In a series of SIESTA 5.4.2 calculations with LDA, the lattice parameter a and lattice parameter b were determined for 6 crystals of space group Immm that contain tellurium, and the table summarizes the outcome. No calculation was needed for the mean atomic mass, which is obtained directly from the chemical formula. These results say nothing about whether all of the crystals can be made, and some of them have so far existed only on paper.

```
crystal     a (Å)   b (Å)  mean atomic mass (u)
BiSbTe3      4.41  6.3019                142.71
ZnPb2TeSe2   4.14  5.9533                127.55
Mg2ZnTeSe2   3.93  5.4708                 66.59
ZnHg2TeSe2   3.92  5.6375                125.35
ZnCd2TeSe2   3.91  5.5964                 95.96
Ga4Te3S3     3.76  5.6376                 75.79
```

The lattice parameter a of BiSbTe3, 4.41 Å, is the largest in the set, whereas that of Ga4Te3S3, 3.76 Å, is the smallest. Crystals with a higher mean atomic mass tend to have a larger lattice parameter a as well, although the trend is not strict. An exception to the trend appears when ZnCd2TeSe2 is compared with Mg2ZnTeSe2. The mean atomic mass of ZnCd2TeSe2, 95.96 u, is higher than that of Mg2ZnTeSe2, 66.59 u, and still its lattice parameter a is smaller, 3.91 Å against 3.93 Å.